Below are the layer spacing, density of states near the Fermi level, work function and energy above the bulk of 10 sheets that contain tantalum. They come from LDA calculations in SIESTA.

| crystal | form | layer spacing (Å) | DOS within 0.2 eV of the Fermi level (states/eV per atom) | work function (eV) | energy above the bulk (J/m²) |
|---|---|---|---|---|---|
| TaNbPdS6 | 2 layers | 5.63 | 0.154 | 5.78 | 0.32 |
| Ta2PdS6 | 2 layers | 5.61 | 0.145 | 5.83 | 0.32 |
| HfTaSe4 | 3 layers | 6.02 | 0.383 | 5.23 | 0.35 |
| TaWS4 | 2 layers | 5.83 | 0.313 | 5.93 | 0.39 |
| TaPtSeS3 | 2 layers | 5.67 | 0.590 | 5.09 | 0.36 |
| TaMoS4 | 2 layers | 5.88 | 0.446 | 6.16 | 0.38 |
| TaSbSe4 | 2 layers | 6.10 | 0.298 | 5.65 | 0.35 |
| TaNbO4 | 2 layers | 4.73 | 0.522 | 7.18 | 0.32 |
| TaSnSe4 | 2 layers | 5.82 | 0.401 | 5.62 | 0.35 |
| TaSnS4 | 2 layers | 5.47 | 0.389 | 5.76 | 0.33 |

The largest layer spacing in the table belongs to TaSbSe4 (6.10 Å). The smallest layer spacing belongs to TaNbO4 (4.73 Å). In most cases, a larger layer spacing goes with a higher energy above the bulk. An exception is TaSbSe4. Its layer spacing of 6.10 Å is larger than the 5.83 Å of TaWS4. Its energy above the bulk of 0.35 J/m² is lower than the 0.39 J/m² of TaWS4. The 4 crystals that contain selenium have a mean layer spacing of 5.90 Å. The others have a mean of 5.53 Å.